### Summary of volume per atom, band gap and density for crystals of space group Cc

For 7 crystals of space group Cc, the volume per atom, band gap and density were calculated with r2SCAN in VASP. The results are given in the following table. The mean atomic mass is included for reference. It is determined by the formula, not by the calculations.

| crystal | mean atomic mass (u) | volume per atom (Å³) | band gap (eV) | density (g/cm³) |
|---|---|---|---|---|
| InAgTeSe | 107.32 | 30.95 | 0.43 | 5.8 |
| SiC3 | 16.03 | 7.44 | 1.71 | 3.6 |
| SbNO | 50.59 | 20.11 | 1.72 | 4.2 |
| Cu2HgPbSeS3 | 88.75 | 22.96 | 0.00 | 6.4 |
| InCdAgSe3 | 95.34 | 28.39 | 0.33 | 5.6 |
| GaIn3N4 | 58.78 | 14.49 | 0.40 | 6.7 |
| Ga3Sb2N | 77.78 | 21.47 | 0.00 | 6.0 |

Of the crystals in the table, InAgTeSe has the largest volume per atom, at 30.95 Å³, and SiC3 has the smallest, at 7.44 Å³. A tendency is apparent: where the mean atomic mass is higher, the volume per atom is usually larger as well. This does not hold for GaIn3N4 and SbNO. The mean atomic mass is 58.78 u for GaIn3N4 and 50.59 u for SbNO, whereas the volume per atom is 14.49 Å³ for GaIn3N4 and 20.11 Å³ for SbNO, so that the volume per atom of GaIn3N4 is smaller. Separating the 3 crystals that contain selenium from the rest gives mean volumes per atom of 27.43 Å³ and 15.88 Å³, respectively.